## Crystals that contain indium: volume per atom, effective hole mass and effective electron mass

This file covers 13 crystals that contain indium. Their volume per atom, effective hole mass and effective electron mass are results of calculations with PBEsol in GPAW 26.7.0, not measured values. The mean atomic mass is not a calculated result. It follows directly from the chemical formula. Not every crystal listed here has necessarily been made, and calculations of this kind cannot establish whether it can be. Some are known only on paper.

| crystal | structure | volume per atom (Å³) | mean atomic mass (u) | hole mass (mₑ) | electron mass (mₑ) |
|---|---|---|---|---|---|
| Sc2In2P3F3 | C2 | 19.927 | 47 | 1.24 | 0.21 |
| In2CdS4 | spinel | 22.712 | 67 | 0.93 | 0.11 |
| RbInH4 | I-4m2 | 18.017 | 34 | 0.83 | 0.39 |
| KInS2 | I-42d | 28.108 | 55 | 0.72 | 0.31 |
| GaIn3S6 | R3 | 20.885 | 61 | 0.64 | 0.07 |
| GaIn3Cd2S8 | C2 | 24.333 | 64 | 0.44 | 0.18 |
| ZnIn2S4 | P-42m | 23.284 | 60 | 0.41 | 0.18 |
| In8SeS7 | Cm | 23.263 | 76 | 0.31 | 0.23 |
| Al3InAs3P | Pm | 23.435 | 56 | 0.23 | 0.28 |
| In2IBr | C2/m | 32.348 | 109 | 0.22 | 0.18 |
| Al3In3Sb2As2P2 | Cm | 26.126 | 73 | 0.18 | 0.10 |
| Zn4In2CuAgSe8 | Amm2 | 23.940 | 81 | 0.11 | 0.04 |
| InAlSb2 | I-42d | 31.486 | 96 | 0.10 | 0.04 |

Within the table, the volume per atom is largest for In2IBr, at 32.348 Å³, and smallest for RbInH4, at 18.017 Å³. Crystals with a larger volume per atom tend to have a smaller effective hole mass, although the relation is not strict. KInS2 and In8SeS7 run against the tendency: with a volume per atom of 28.108 Å³ against 23.263 Å³, KInS2 has the larger volume per atom, whereas its effective hole mass, 0.72 mₑ against 0.31 mₑ, is larger. Another exception is found for GaIn3Cd2S8 and Al3InAs3P. Of the two, GaIn3Cd2S8 has the larger volume per atom, at 24.333 Å³ against 23.435 Å³, while its effective hole mass (0.44 mₑ) is larger than that of Al3InAs3P (0.23 mₑ).